The 10 crystals of two elements in the table below are compared by their density, minimum optical phonon frequency and maximum zone-centre phonon frequency without LO shift. Every entry is a calculated value, obtained with PBE as implemented in CP2K.

```
crystal	density (g/cm³)	min. optical phonon at Γ (cm⁻¹)	max. phonon at Γ, no LO shift (cm⁻¹)
VN (WC type)	6.3	543.01	581
NiAs (NiAs type)	7.6	121.98	283
LiAu (NiAs type)	8.9	76.47	333
Hf3N4 (Fd-3m)	10.7	64.84	794
SrIr2 (cubic Laves)	13.5	-31.94	182
InHg (WC type)	9.6	33.47	98
Co2P (antifluorite)	7.2	296.90	401
RuSe2 (Pnnm)	7.6	123.04	272
ZnS (wurtzite)	4.0	69.75	323
CaAl2 (cubic Laves)	2.4	176.11	332
```

Among these crystals, SrIr2 has the highest density, at 13.5 g/cm³, and CaAl2 the lowest, at 2.4 g/cm³. The table points to an inverse tendency: the minimum optical phonon frequency mostly declines as the density grows. One departure from the rule concerns RuSe2 and ZnS. Although RuSe2 has the higher density (7.6 g/cm³, compared with 4.0 g/cm³), its minimum optical phonon frequency of 123.04 cm⁻¹ is higher than the 69.75 cm⁻¹ of ZnS. In the table of phonon frequencies, a negative value stands for an imaginary frequency. Its presence means that the structure is not stable in this form.